Calculated values of distance to the site's neighbours and change in volume per atom are given below for 13 point defects in crystals that contain niobium. All calculations were performed with PBEsol in VASP 6.6.1.

| crystal | crystal structure | defect | mean distance to neighbours (Å) | change in volume (%) |
|---|---|---|---|---|
| NbW2 | cubic Laves | Hf-doped, cell of 24 atoms | 3.13 | 0.52 |
| Nb3Sb | P4_2/mmc | 4.17% Ti, −1.6% biaxial strain in the (001) plane | 3.01 | −0.16 |
| ScNbSi4 | I4/mmm | W-doped, cell of 24 atoms | 2.63 | −0.90 |
| TaNbP2 | C2 | Hf-doped, cell of 36 atoms | 2.56 | 0.73 |
| TaNb3P4 | C2 | O-doped, cell of 32 atoms | 2.43 | −1.73 |
| TaNbCN | P3m1 | 25% Se | 2.42 | 7.87 |
| HfNbWC3 | P3m1 | 8.33% N | 2.30 | −0.11 |
| NbWCN | Pmma | 25% Mo | 2.20 | −0.11 |
| TaNb2N3 | P-6m2 | W-doped, cell of 24 atoms | 2.19 | −0.56 |
| TaNb5C6 | R32 | O-doped, cell of 24 atoms | 2.18 | −0.31 |
| Nb2AlC | P6_3/mmc | N-doped, cell of 32 atoms | 2.16 | −0.28 |
| NbSiC2 | P3m1 | Sb-doped, cell of 32 atoms | 2.14 | 0.96 |
| KNbO3 | Amm2 | 16.7% W, −1% biaxial strain in the (100) plane | 1.94 | −0.22 |

In these data, the change in volume per atom gives no clear indication of the distance to the site's neighbours. Averaged over the 6 crystals that contain carbon, the distance to the site's neighbours is 2.23 Å. The remaining crystals average 2.56 Å. Hf-doped NbW2 shows the largest distance to the site's neighbours of the table and KNbO3 with 16.7% W the smallest.